### Calculated mean nearest-neighbour distance, density and shear modulus of crystals of space group Pmn2_1

The table below lists the mean nearest-neighbour distance, density and shear modulus of 14 crystals of space group Pmn2_1, all calculated with SevenNet-0 in SevenNet.

```json
[
  {"crystal": "Tl2Ag2AsCl", "mean nearest-neighbour distance (Å)": 2.6774, "density (g/cm³)": 7.113, "shear modulus (GPa)": 5.1},
  {"crystal": "Al2PBr", "mean nearest-neighbour distance (Å)": 2.3576, "density (g/cm³)": 2.522, "shear modulus (GPa)": 11.2},
  {"crystal": "CuAg2Sn", "mean nearest-neighbour distance (Å)": 2.8550, "density (g/cm³)": 9.292, "shear modulus (GPa)": 12.0},
  {"crystal": "Mg2TeSe", "mean nearest-neighbour distance (Å)": 2.6571, "density (g/cm³)": 3.481, "shear modulus (GPa)": 13.6},
  {"crystal": "AlCuTe2", "mean nearest-neighbour distance (Å)": 2.5828, "density (g/cm³)": 5.104, "shear modulus (GPa)": 15.6},
  {"crystal": "Pt2SiGe", "mean nearest-neighbour distance (Å)": 2.4641, "density (g/cm³)": 12.484, "shear modulus (GPa)": 17.9},
  {"crystal": "PdPtGe2", "mean nearest-neighbour distance (Å)": 2.5293, "density (g/cm³)": 11.103, "shear modulus (GPa)": 19.9},
  {"crystal": "Pd4SiGe", "mean nearest-neighbour distance (Å)": 2.4716, "density (g/cm³)": 9.682, "shear modulus (GPa)": 20.0},
  {"crystal": "MgCuO2", "mean nearest-neighbour distance (Å)": 1.9752, "density (g/cm³)": 4.144, "shear modulus (GPa)": 22.6},
  {"crystal": "ZrNiSi2", "mean nearest-neighbour distance (Å)": 2.4890, "density (g/cm³)": 5.929, "shear modulus (GPa)": 44.7},
  {"crystal": "ScInN2", "mean nearest-neighbour distance (Å)": 2.1273, "density (g/cm³)": 5.074, "shear modulus (GPa)": 45.8},
  {"crystal": "MnCoAs2", "mean nearest-neighbour distance (Å)": 2.3470, "density (g/cm³)": 7.950, "shear modulus (GPa)": 49.8},
  {"crystal": "TaRuO4", "mean nearest-neighbour distance (Å)": 1.9440, "density (g/cm³)": 8.301, "shear modulus (GPa)": 58.6},
  {"crystal": "TaNbO4", "mean nearest-neighbour distance (Å)": 2.0037, "density (g/cm³)": 7.697, "shear modulus (GPa)": 67.6}
]
```

As a general trend, a crystal with a larger mean nearest-neighbour distance tends to have a lower shear modulus. The trend does not hold for PdPtGe2 and Al2PBr. Although the mean nearest-neighbour distance of PdPtGe2 is larger (2.5293 Å against 2.3576 Å), its shear modulus of 19.9 GPa is higher than the 11.2 GPa of Al2PBr. The crystals Al2PBr and MnCoAs2 have nearly the same mean nearest-neighbour distance (2.3576 Å and 2.3470 Å) but clearly different shear moduli (11.2 GPa and 49.8 GPa).